**Maximum atomic spin moments computed for a set of crystals with the Heusler structure that contain nickel**

Computed values of the maximum atomic spin moments are given for 9 crystals with the Heusler structure that contain nickel. We used r2SCAN within the unnamed code. The mean atomic mass column requires no calculation. The formula alone determines it.

| crystal | max. spin moment of an atom (μB) | mean atomic mass (u) |
|---|---|---|
| MnNi2Sb | 3.862 | 73.5 |
| MnInNi2 | 3.855 | 71.8 |
| MnNi2Sn | 3.848 | 72.8 |
| MnAlNi2 | 3.730 | 49.8 |
| MnNi2Ge | 3.678 | 61.2 |
| MnGaNi2 | 3.654 | 60.5 |
| MnNi2P | 3.639 | 50.8 |
| TiAl2Ni | 1.187 | 40.1 |
| Al2FeNi | 0.949 | 42.1 |

Among these crystals, the maximum atomic spin moment is largest for MnNi2Sb (3.862 μB). It is smallest for Al2FeNi (0.949 μB). Crystals with a larger maximum atomic spin moment tend to have a higher mean atomic mass. The trend is not strict. An exception appears for MnAlNi2 and MnGaNi2. Their maximum atomic spin moments are 3.730 μB and 3.654 μB, so the maximum atomic spin moment of MnAlNi2 is larger. Their mean atomic masses are 49.8 u and 60.5 u, so the mean atomic mass of MnAlNi2 is lower.